## Crystals of three elements: calculated maximum atomic spin moments

For 13 crystals of three elements, the maximum atomic spin moments were obtained from r2SCAN calculations in VASP and are collected in the following table. The crystal structures had been relaxed beforehand with PBE+U. Unlike the other columns, the mean atomic mass is determined by the composition alone and was not calculated.

```
crystal	structure	mean atomic mass (u)	max. spin moment of an atom (μB)
Li3FeF6	R-3	19.07	4.3
Mn7CdO12	Im-3	34.45	3.9
RbCr11O17	R3m	32.05	3.5
Cs3Mn8O17	C2/m	39.65	3.2
Na3CrF6	P2_1/c	23.50	2.9
CrCoO3	R3c	31.79	2.9
Cr3CoO6	Pc	31.09	2.9
Co2SiO5	Cmc2_1	28.24	2.8
Na5VF8	R-3m	22.71	1.9
Li2NiF4	Imma	21.22	1.8
Ca2Ni9O13	C2/m	34.02	1.6
V6AgO15	Cm	29.70	0.5
VTl5O4	Pmn2_1	113.68	0.0
```

- The smallest maximum atomic spin moment is obtained for VTl5O4, with 0.0 μB, and the largest for Li3FeF6, with 4.3 μB.
- For the crystals in the table, the maximum atomic spin moment gives no clear indication of the mean atomic mass.
- Averaged over the 3 crystals that contain vanadium, the maximum atomic spin moment is 0.8 μB. For the rest of the table, the average is 3.0 μB.